Below are the bulk modulus, Young's modulus and formation energy of 15 crystals of space group Cm. All values were calculated with MACE-MPA-0+D3(BJ), using MACE 0.3.16.

```
crystal         bulk modulus (GPa)  Young's modulus (GPa)  formation energy (eV/atom)
Ga3In3TeSe5                  29.70                   42.9                     -0.5033
ZrHf2Se4S2                   35.78                   62.6                     -1.4742
Ga4Se3S                      36.63                   51.5                     -0.6293
Zr2SeS3                      39.57                   58.3                     -1.5663
Mg5CdTe5Se                   40.30                   33.0                     -0.7916
Zn4Cd4Te7S                   44.94                   41.1                     -0.3844
HfPtSnS6                     46.96                   63.9                     -0.8629
MgCd2HgS4                    57.43                   38.6                     -0.7646
Al3In3Sb2As2P2               66.77                   70.1                     -0.2266
Ga3In3AsP5                   74.09                   88.2                     -0.2632
Mo3SeS5                      75.40                  114.8                     -0.9451
Sc3AlO6                     141.86                  142.6                     -3.5378
Ba2ZrHf3Sn2O12              147.95                  158.2                     -3.1466
Zn3Al2GaTl3O12              150.25                  125.4                     -1.7569
HfGe5N4O6                   153.85                  180.3                     -1.2569
```

A higher bulk modulus generally goes with a higher Young's modulus. MgCd2HgS4 and ZrHf2Se4S2 run against this tendency. MgCd2HgS4 has the higher bulk modulus, 57.43 GPa against 35.78 GPa, but its Young's modulus, 38.6 GPa, is lower than the 62.6 GPa of ZrHf2Se4S2.

Whether every crystal listed here can be made is not determined by these calculations, and some are known only as calculated structures.